Here we look at 11 crystals that contain germanium. For each of them the table gives the minimum optical phonon frequency, maximum zone-centre phonon frequency without LO shift, volume per atom and density, calculated with PET-OMAD-S in UPET.

| crystal | min. optical phonon at Γ (cm⁻¹) | max. phonon at Γ, no LO shift (cm⁻¹) | volume per atom (Å³) | density (g/cm³) |
|---|---|---|---|---|
| LiGaGe (half-Heusler) | 213 | 312.42 | 17.5 | 4.74 |
| GeSn4C5 (R3m) | 16 | 1217.15 | 15.5 | 6.49 |
| La2AlPtGe2 (Imm2) | 33 | 344.35 | 22.8 | 7.83 |
| NbGaGeC (R3m) | 45 | 629.94 | 16.9 | 6.08 |
| PdPtGe2 (Pmc2_1) | 63 | 241.05 | 16.0 | 11.60 |
| Ta3SiGe2 (P-3m1) | 58 | 404.47 | 17.3 | 11.48 |
| SiGe7 (P-4m2) | 68 | 380.63 | 22.4 | 4.98 |
| GeO2 (P3_121) | 114 | 897.86 | 13.6 | 4.26 |
| Cu2HgGeTe4 (I-42m) | 32 | 215.84 | 28.2 | 6.71 |
| Co4Si3Ge (R3) | 172 | 420.83 | 10.9 | 7.49 |
| GeSnSeS (R3m) | 69 | 219.17 | 22.8 | 5.51 |

The maximum zone-centre phonon frequency without LO shift and the volume per atom tend to move in opposite directions: where the maximum zone-centre phonon frequency without LO shift is higher, the volume per atom is mostly smaller. An exception is SiGe7. Its maximum zone-centre phonon frequency without LO shift (380.63 cm⁻¹) is higher than that of PdPtGe2 (241.05 cm⁻¹), while its volume per atom (22.4 Å³) is larger than that of PdPtGe2 (16.0 Å³). Of all the crystals listed, Cu2HgGeTe4 has the largest volume per atom, at 28.2 Å³. The smallest volume per atom belongs to Co4Si3Ge, at 10.9 Å³.